Computed ionisation energy and electron affinity across films with (010) faces

For 9 films with (010) faces, we calculated the ionisation energy and electron affinity with PBEsol+D3 as implemented in GPAW. All structures were first relaxed with PBE, a method other than the one used here.

| crystal | crystal structure | film | ionisation energy (eV) | electron affinity (eV) |
|---|---|---|---|---|
| CaMgC4(010) | Cm | 3.7 Å | 6.7 | 3.6 |
| SnSiO4(010) | Cmmm | 13.0 Å | 7.3 | 6.0 |
| LiBC5(010) | Amm2 | 11.5 Å | 5.1 | 4.8 |
| GaIn2AsP2(010) | Imm2 | 8.3 Å | 5.1 | 4.1 |
| GaIn4As5(010) | Imm2 | 10.8 Å | 4.8 | 4.2 |
| AlGa3As2P2(010) | Cm | 4.0 Å | 5.5 | 3.6 |
| Zn3CdHg2Se6(010) | Cm | 19.0 Å | 5.5 | 4.9 |
| Ga2Te3(010) | Cc | 12.9 Å | 5.0 | 4.4 |
| Sb4Te3Se3(010) | C2/m | 8.3 Å | 4.8 | 3.8 |

For these crystals, knowing the ionisation energy says little about the electron affinity.